Below are the elastic constant C44 and volume per atom of 13 crystals that contain titanium. They come from PET-OMat-S calculations in UPET.

| crystal | structure | C44 (GPa) | volume per atom (Å³) |
|---|---|---|---|
| Hf2TiNb2N5 | R3m | 173.20 | 11.0 |
| Hf3TiN4 | Pm-3m | 114.79 | 11.2 |
| Ti3Al2Mo3C4 | P3m1 | 130.68 | 12.5 |
| TiFe2Mo | P4/mmm | 105.00 | 12.9 |
| Ti2SiC | R-3m | 71.05 | 13.1 |
| Ti2CuRh | P4mm | 88.45 | 14.7 |
| TiMo3 | Pm-3n | 66.46 | 16.0 |
| NaTiBrN | R3m | 22.87 | 16.6 |
| ZrHfTi2Re8 | P3m1 | 44.13 | 16.9 |
| TiAs | P6_3/mmc | 111.88 | 17.5 |
| TiSiS4 | I4_1/amd | 47.80 | 19.7 |
| TiAl2GaSb2As2 | P-4m2 | 19.73 | 27.2 |
| LaTiPb4 | P6/mmm | 7.01 | 29.0 |

A trend links the two properties. When the elastic constant C44 is higher, the volume per atom is usually smaller. Compare TiAs with Ti2SiC. The elastic constant C44 of TiAs is higher, at 111.88 GPa against 71.05 GPa. But its volume per atom is larger, at 17.5 Å³ against 13.1 Å³. The elastic constant C44 is highest for Hf2TiNb2N5, at 173.20 GPa, and lowest for LaTiPb4, at 7.01 GPa. The 3 crystals that contain hafnium have a mean elastic constant C44 of 110.71 GPa. The others have a mean of 67.09 GPa.